The table lists mean nearest-neighbour distance and Debye temperature for 14 crystals of space group P-43m. We compute all values with SevenNet-0 in SevenNet 0.13.0.

| crystal | mean nearest-neighbour distance (Å) | elastic Debye temperature (K) |
|---|---|---|
| Ge3C5 | 1.7564 | 717.69 |
| Si5Ge3 | 2.3891 | 385.52 |
| ZnCd3S4 | 2.4552 | 228.28 |
| Na3Li4AgS4 | 2.6650 | 281.09 |
| ZnCd3Te4 | 2.7649 | 143.05 |
| ZnCd3O4 | 2.0953 | 261.88 |
| Zn4Se3S | 2.4252 | 260.88 |
| V4Fe4BiSb3 | 2.5103 | 155.98 |
| Zn3CdO4 | 2.0420 | 331.07 |
| Cu4ICl3 | 2.3962 | 178.07 |
| Mg4Se3S | 2.5294 | 278.79 |
| ZnCd3Se4 | 2.5768 | 176.16 |
| Ga4PN3 | 2.0621 | 387.56 |
| Ga3InAs4 | 2.5236 | 239.27 |

We see a general tendency for a larger mean nearest-neighbour distance to go with a lower Debye temperature. Compare Na3Li4AgS4 with Cu4ICl3: the mean nearest-neighbour distance of Na3Li4AgS4 is larger (2.6650 Å against 2.3962 Å), and still its Debye temperature is higher, at 281.09 K against 178.07 K.